**Computed maximum gap near the Fermi level and defect formation energy across point defects in crystals that contain fluorine**

Calculated with PBEsol in GPAW, the maximum gap near the Fermi level and defect formation energy of 14 point defects in crystals that contain fluorine are collected in the table below.

```
crystal,crystal structure,defect,max. gap near the Fermi level (eV),defect formation energy (eV)
AlF3,Cmcm,"Al vacancy (site 2 of 2), cell of 23 atoms",6.671,3.603
RhF3,R-3c,"O interstitial, cell of 33 atoms",0.789,2.146
CsKH2F4,I422,"Cs-on-K antisite, +1.6% biaxial strain in the (001) plane, cell of 32 atoms",6.662,-0.252
AlGaF6,P4/mmm,"Al-on-Ga antisite, cell of 32 atoms",5.232,-3.744
BaClF,P4/nmm,"F vacancy, cell of 23 atoms",4.195,6.245
CrF3,R-3c,"H interstitial, cell of 33 atoms",0.933,1.155
BaBrF,P4/nmm,"F vacancy, cell of 23 atoms",3.574,6.193
Cs3HF2,Immm,"O interstitial, cell of 31 atoms",3.177,-3.466
CaCrF4,I4/mcm,"F vacancy, cell of 23 atoms",0.745,5.654
RbKMg2F6,P4/mmm,"K-on-Mg antisite, cell of 30 atoms",7.380,7.571
Mg3NiF8,P2/m,"H interstitial, cell of 25 atoms",0.701,1.697
Mg3CdF8,Pmmm,"H interstitial, cell of 37 atoms",4.204,2.188
K2AlF5,P4/mmm,"K interstitial, cell of 33 atoms",6.205,1.370
CaF2,Pnma,"Ca vacancy, cell of 23 atoms",7.760,1.594
```

At 7.571 eV, the defect formation energy of the K-on-Mg antisite in RbKMg2F6 is the highest in the set, and at −3.744 eV, that of the Al-on-Ga antisite in AlGaF6 is the lowest. No clear link between the maximum gap near the Fermi level and the defect formation energy appears in these data. All defects are neutral, with energies given for atoms exchanged with the pure elements.